## Computed distance to the site's neighbours and change in volume per atom, point defects in crystals that contain tellurium

The following table holds calculated distance to the site's neighbours and change in volume per atom for 10 point defects in crystals that contain tellurium. We run all calculations with PET-OMAD-S in UPET.

```
crystal     crystal structure                      defect  mean distance to neighbours (Å)  change in volume (%)
AlInTeC                   R3m                      25% As                            2.432                  −3.4
PdTeSe                   P3m1   S-doped, cell of 27 atoms                            2.467                  −0.7
Cd8TeSe3S4                 Pm   P-doped, cell of 32 atoms                            2.469                  −0.9
ZnCdTe2                  P3m1  Al-doped, cell of 36 atoms                            2.640                  −0.5
ZnTe              zinc blende                     3.7% Cl                            2.741                  −0.1
AlCuTe2                 I-42d  Hg-doped, cell of 32 atoms                            2.779                   1.0
MgHg4Te5                I-4m2  In-doped, cell of 30 atoms                            2.825                   0.6
CdTe              zinc blende  Cl-doped, cell of 32 atoms                            2.850                  −0.3
Pb4TeSe3                 Cmmm  Bi-doped, cell of 32 atoms                            3.125                   0.0
PbTe                NiAs type  Bi-doped, cell of 32 atoms                            3.193                  −0.1
```

In most cases, a larger distance to the site's neighbours goes together with a larger change in volume per atom. One departure is seen for Bi-doped PbTe, whose distance to the site's neighbours of 3.193 Å is larger than the 2.779 Å of Hg-doped AlCuTe2, while its change in volume per atom of −0.1 % is smaller than the 1.0 % of Hg-doped AlCuTe2. At the top of the range for distance to the site's neighbours stands Bi-doped PbTe with 3.193 Å. At the bottom stands AlInTeC with 25% As with 2.432 Å.